Computed values of densities of states near the Fermi level, crystals of space group Pmm2

This table holds the calculated densities of states near the Fermi level of 9 crystals of space group Pmm2. The calculations were done in VASP at the TPSS level. Before these calculations, all structures were relaxed with r2SCAN. The mean atomic mass in the table is not a calculated result. It follows directly from the formula.

| crystal | mean atomic mass (u) | DOS within 0.2 eV of the Fermi level (states/eV per atom) |
|---|---|---|
| HfTi2VSi4 | 54.7 | 0.5 |
| CuAg2Sn | 99.5 | 0.3 |
| In3Ag3Sn2 | 113.2 | 0.4 |
| ZrV2MoSi4 | 50.2 | 0.6 |
| HfTiV2N4 | 48.0 | 0.6 |
| ZrNbV2Si4 | 49.8 | 0.7 |
| NbPtIrMo5 | 120.0 | 1.2 |
| TaNbW2C2N2 | 86.7 | 0.1 |
| CoPtAsP | 90.0 | 0.6 |

If you sort the crystals by mean atomic mass, the density of states near the Fermi level does not rise or fall in any clear pattern.